# A table of work function and density of states near the Fermi level for films that contain platinum

Here we look at 8 films that contain platinum. Their work function and density of states near the Fermi level, given in the table, come from calculations with optB88-vdW carried out in CP2K. The crystal structures used here had been relaxed beforehand with another method, r2SCAN.

| crystal | crystal structure | film | work function (eV) | DOS within 0.2 eV of the Fermi level (states/eV per atom) |
|---|---|---|---|---|
| TiPt3(111) | Cu3Au type | 9.0 Å | 5.5 | 0.52 |
| HgPt3(111) | Cu3Au type | 4.6 Å | 5.4 | 1.34 |
| PtRu(100) | Pmn2_1 | 8.2 Å | 5.2 | 1.46 |
| Al4CuPt(11-20) | R-3m | 4.1 Å | 4.7 | 0.58 |
| MgNbPt2(110) | P4/mmm | 10.1 Å | 4.6 | 0.61 |
| BaPt4Si4(001) | I4/m | 6.9 Å | 4.3 | 0.43 |
| AgPtBi2(10-10) | P-3m1 | 11.5 Å | 4.2 | 0.44 |
| Sc2Pt3Si2(010) | Pbam | 13.0 Å | 3.8 | 0.42 |

Of all the crystals in the table, TiPt3(111) has the largest work function, 5.5 eV, and Sc2Pt3Si2(010) the smallest, 3.8 eV. There is a general tendency for the density of states near the Fermi level to be higher in crystals whose work function is larger, even if not every pair follows it. A case that runs against it is TiPt3(111), whose work function of 5.5 eV exceeds the 5.2 eV of PtRu(100), while its density of states near the Fermi level of 0.52 states/eV per atom is lower than the value for PtRu(100), 1.46 states/eV per atom.